## Calculated minimum direct gap and volume per atom for crystals of four elements

Below are 13 crystals of four elements. For each, minimum direct gap and volume per atom were computed with PBE in VASP.

```
crystal      structure  minimum direct gap (eV)  volume per atom (Å³)
K2NaInAs2         Ibam                    0.601                30.326
MgHg3Ge2Se8         C2                    0.520                27.926
Zn2Hg2SnS5        Imm2                    1.239                24.907
K2Sr2Si2O7         P-3                    3.216                17.826
CaBe6CdS8        P-42m                    3.015                17.653
Al4As3PO16         I-4                    4.348                16.772
LaTaPb2O6          R-3                    2.838                15.927
CaZn3Cd2O6        P3m1                    0.471                14.808
KLaSn2O6          Pmm2                    1.672                13.885
Mg3Zn2CdO6          Cm                    1.373                12.990
Mg2SiSnN4           Pc                    2.184                12.498
Y2Sc3Al2N7        Imm2                    0.742                11.706
HfTiGe2O8         Immm                    1.422                10.772
```

No clear link between volume per atom and minimum direct gap appears here. The minimum direct gap ranges from 0.471 eV for CaZn3Cd2O6 to 4.348 eV for Al4As3PO16.